I calculated the volume per atom and net spin moment per atom of 13 crystals of three elements with PBE in VASP, and the table below lists the results. Unlike the other columns, the mean atomic mass is not computed but read off the formula.

| crystal | structure | volume per atom (Å³) | net moment per atom (μB) | mean atomic mass (u) |
|---|---|---|---|---|
| Li3MnGe4 | P-1 | 16.51 | 0.000 | 45.78 |
| Lu2In3Fe | P6_3/mmc | 23.20 | 0.000 | 125.04 |
| Ba3V3Tl2 | P6_3/mmc | 32.00 | 0.000 | 121.70 |
| Al4Ni15Sn | P4/mmm | 11.59 | 0.154 | 55.35 |
| La2MnGa3 | P6_3/mmc | 21.56 | 0.491 | 90.32 |
| La2Mn17C2 | C2/m | 12.95 | 0.250 | 58.85 |
| Cr6W6B | Fd-3m | 13.40 | 0.000 | 109.68 |
| TiCrSi4 | P2 | 13.04 | 0.000 | 35.37 |
| Nb3CrP3 | Cmcm | 15.58 | 0.347 | 60.52 |
| Sr4V3O10 | I4/mmm | 12.31 | 0.038 | 39.02 |
| Cr3Pd5Pb2 | R-3m | 17.14 | 0.024 | 110.25 |
| Ni3Mo3C | Fd-3m | 12.02 | 0.000 | 67.99 |
| ZnNi3Pt2 | C2/m | 13.00 | 0.274 | 105.27 |

The 3 crystals that contain manganese have a mean net spin moment per atom of 0.247 μB, the others one of 0.084 μB. There is no clear trend linking the net spin moment per atom to the volume per atom across these rows.